For 6 crystals of space group P-3m1 that contain mercury, we calculated the lattice parameter c, formation energy and transverse speed of sound with PET-OMAD-S, using UPET, and the results are collected in the table below.

| crystal | c (Å) | formation energy (eV/atom) | transverse speed of sound (km/s) |
|---|---|---|---|
| BaSr2Hg3 | 6.9038 | −0.557 | 1.42 |
| Ba2SrHg3 | 7.0050 | −0.546 | 1.35 |
| Ca3CdHg2 | 6.4724 | −0.537 | 1.76 |
| Ca3Cd2Hg | 6.4981 | −0.456 | 1.89 |
| SrHg2As2 | 7.2509 | −0.450 | 1.48 |
| MgHg2N2 | 6.8165 | 0.472 | 1.97 |

There is a broad tendency for the formation energy to be higher in crystals whose transverse speed of sound is higher. The trend does not hold for BaSr2Hg3 and Ba2SrHg3. Although the transverse speed of sound of BaSr2Hg3, 1.42 km/s, is higher than that of Ba2SrHg3, 1.35 km/s, its formation energy is lower, at −0.557 eV/atom against −0.546 eV/atom. The 3 crystals that contain strontium have a mean transverse speed of sound of 1.42 km/s, while the others average 1.87 km/s. The values of the transverse speed of sound span from 1.35 km/s, found for Ba2SrHg3, to 1.97 km/s, found for MgHg2N2.